**Distance to the site's neighbours and maximum gap near the Fermi level in point defects in crystals that contain germanium**

The table lists the distance to the site's neighbours and maximum gap near the Fermi level of 13 point defects in crystals that contain germanium, calculated with PBEsol in the unnamed code.

| crystal | crystal structure | defect | mean distance to neighbours (Å) | max. gap near the Fermi level (eV) |
|---|---|---|---|---|
| CaGe2O5 | Pbam | In-doped, cell of 32 atoms | 2.1055 | 2.64 |
| Zr3GeO8 | Cmmm | In-doped, cell of 48 atoms | 2.1613 | 2.34 |
| SiGe3O8 | C2/m | Al-doped, cell of 48 atoms | 1.8874 | 2.31 |
| In2Ge2O7 | C2/m | 16.7% Si | 1.6440 | 2.17 |
| MgGeN2 | R-3m | S-doped, cell of 28 atoms | 2.3450 | 1.68 |
| GeO2 | P3_121 | 16.7% Se | 2.3154 | 1.64 |
| Mg2GeO4 | spinel | Se-doped, cell of 56 atoms | 2.1871 | 1.63 |
| Ge3N4 | Fd-3m | 3.12% C | 1.9811 | 1.58 |
| GeSe2 | I-42d | In-doped, cell of 48 atoms | 2.5852 | 1.23 |
| Ca3GeS | Pnma | 12.5% N | 2.4496 | 0.63 |
| Si4GeSnC4 | I-4 | Pb-doped, cell of 40 atoms | 2.4369 | 0.62 |
| MgCoGeO4 | Imma | Na-doped, cell of 28 atoms | 2.1803 | 0.52 |
| Si9Ge5 | R3m | Sb-doped, cell of 42 atoms | 2.5922 | 0.43 |

- The maximum gap near the Fermi level of In-doped CaGe2O5, 2.64 eV, is the largest maximum gap near the Fermi level in the set. At the other end lies Sb-doped Si9Ge5, with 0.43 eV.
- The data show a tendency for the distance to the site's neighbours to be smaller in crystals whose maximum gap near the Fermi level is larger.
- Comparing In-doped CaGe2O5 with In2Ge2O7 with 16.7% Si gives a counterexample. The maximum gap near the Fermi level of In-doped CaGe2O5 (2.64 eV) exceeds that of In2Ge2O7 with 16.7% Si (2.17 eV), while the distance to the site's neighbours of In-doped CaGe2O5 (2.1055 Å) is larger than that of In2Ge2O7 with 16.7% Si (1.6440 Å).
- Separating the 7 crystals that contain oxygen from the others gives mean maximum gap near the Fermi level values of 1.89 eV and 1.03 eV, respectively.